Here are 12 silicon-doped crystals with their substitution energy and distance to the site's neighbours. These values come from PET-OMat-S+D3(BJ) calculations run in UPET.

```
crystal   crystal structure                                                                 defect  substitution energy (eV)  mean distance to neighbours (Å)
GaAl3N4               P-43m                                             Si-doped, cell of 32 atoms                       0.6                            1.784
In5BP2N4               P3m1                                             Si-doped, cell of 36 atoms                      −1.1                            1.800
LiAlO2                 R-3m  Si-doped, −0.75% biaxial strain in the (0001) plane, cell of 28 atoms                       4.0                            1.822
ScZnInO4                R3m                                             Si-doped, cell of 28 atoms                      −0.5                            1.880
ZnSnP2                I-42d                                             Si-doped, cell of 32 atoms                      −0.3                            2.282
As2S3                  C2/m                                             Si-doped, cell of 30 atoms                      −1.0                            2.332
Ga3AlAs4               P3m1                                             Si-doped, cell of 32 atoms                       1.0                            2.375
Ga2SeS                P-6m2                                             Si-doped, cell of 32 atoms                       0.9                            2.376
InSe                    R3m                                             Si-doped, cell of 28 atoms                       1.0                            2.423
SbAs3Te6             P2_1/m                                             Si-doped, cell of 40 atoms                       0.0                            2.754
As2Te3                 R-3m                                             Si-doped, cell of 35 atoms                       0.0                            2.790
BiSbTe3                 R3m                                             Si-doped, cell of 35 atoms                       0.8                            3.011
```

- The substitution energy ranges from −1.1 eV for Si-doped In5BP2N4 up to 4.0 eV for Si-doped LiAlO2.
- In this table I can't see any clear relation between distance to the site's neighbours and substitution energy.
- If you take the 3 entries that contain aluminium, their substitution energy averages 1.9 eV. For the others the average is 0.0 eV.

Note on conventions: neutral defects only, and energies relative to the pure elements as the source or sink of atoms.